The table lists the lattice parameter c and density of 13 crystals of the CdI2 type, calculated with r2SCAN in GPAW 26.7.0.

```
crystal,c (Å),density (g/cm³)
V2C,4.51,5.8
AgAu2,7.24,15.8
BaSi2,5.39,4.2
W2C,4.64,16.8
SrPb2,5.28,7.9
Nb2C,4.98,7.8
Co2Ni,6.08,9.1
Al2Ni,6.07,4.6
NiIr2,6.34,18.6
NbMo2,2.79,9.6
SrGe2,5.16,5.1
CaSi2,4.94,2.5
In2Cu,6.38,8.0
```

NiIr2 tops the table in density with 18.6 g/cm³, while CaSi2 is at the bottom with 2.5 g/cm³. The density says little about the lattice parameter c in this set of crystals.